### Crystals of space group Pmm2 that contain nitrogen: density, mean nearest-neighbour distance and formation energy

We consider 11 crystals of space group Pmm2 that contain nitrogen. Their density, mean nearest-neighbour distance and formation energy, given in the table, are results of LDA calculations carried out in CP2K 2026.2. Unlike the other columns, the mean atomic mass is not calculated but obtained from the formula of each crystal.

| crystal | density (g/cm³) | mean nearest-neighbour distance (Å) | mean atomic mass (u) | formation energy (eV/atom) |
|---|---|---|---|---|
| AlB3As2N2 | 3.8 | 1.61 | 29.66 | -0.13 |
| ScB7N8 | 2.6 | 1.49 | 14.54 | -1.00 |
| Y2AlGaN4 | 5.2 | 2.01 | 41.32 | -1.41 |
| AlP3N4 | 3.3 | 1.72 | 21.99 | -0.06 |
| GaB3As2N2 | 4.4 | 1.62 | 35.00 | 0.03 |
| Y2AlBN4 | 4.7 | 1.83 | 33.95 | -1.17 |
| GaInSbN | 6.5 | 2.20 | 80.08 | -0.02 |
| AlGa3SbN3 | 5.4 | 2.01 | 49.99 | -0.51 |
| AlGa3Bi3N | 7.6 | 2.45 | 109.64 | 0.04 |
| B7SbN8 | 3.3 | 1.50 | 19.34 | -0.55 |
| Y2ScAlN4 | 4.6 | 2.07 | 38.22 | -1.82 |

The density ranges from 2.6 g/cm³ for ScB7N8 to 7.6 g/cm³ for AlGa3Bi3N. A general tendency may be observed here: the higher the density, the higher, as a rule, the mean atomic mass. The tendency does not hold in every case. Compare Y2AlBN4 and GaB3As2N2: the former has the higher density (4.7 g/cm³ against 4.4 g/cm³), but its mean atomic mass is lower (33.95 u against 35.00 u). GaB3As2N2 is the less dense of the two, although its atoms are heavier. The reason is that they take up more room: the volume per atom is 13.2 Å³ for GaB3As2N2 against 11.9 Å³ for Y2AlBN4. Since density is the mean atomic mass divided by the volume per atom, this accounts fully for the difference. Averaged over the 5 crystals that contain gallium, the density is 5.8 g/cm³. For the remaining crystals the mean is 3.7 g/cm³. LDA usually gives volumes slightly smaller than measured, and hence densities slightly too high.